**Crystals of three elements: minimum direct gaps**

Calculated with r2SCAN+rVV10 in VASP, the minimum direct gaps of 7 crystals of three elements are listed here. Structures come from an earlier relaxation with r2SCAN. The mean atomic masses are fixed by the formulas and were not calculated.

| crystal | mean atomic mass (u) | minimum direct gap (eV) |
|---|---|---|
| NaZnF3 (Pnma) | 29 | 4.55 |
| NaReO4 (I4_1/a) | 46 | 3.85 |
| ScIn2N3 (Cmc2_1) | 53 | 1.99 |
| TiRuO3 (R3c) | 39 | 0.64 |
| InBP2 (R3m) | 47 | 0.46 |
| Al2B3Sb5 (Imm2) | 70 | 0.23 |
| In7As6P (R3m) | 92 | 0.15 |

Minimum direct gap ranges from 0.15 eV for In7As6P to 4.55 eV for NaZnF3. A higher mean atomic mass tends to go with a smaller minimum direct gap, with some exceptions. NaReO4 and TiRuO3 go against this tendency. The mean atomic mass of NaReO4 is 46 u and that of TiRuO3 is 39 u, but the minimum direct gap of NaReO4, 3.85 eV, is larger than that of TiRuO3, 0.64 eV.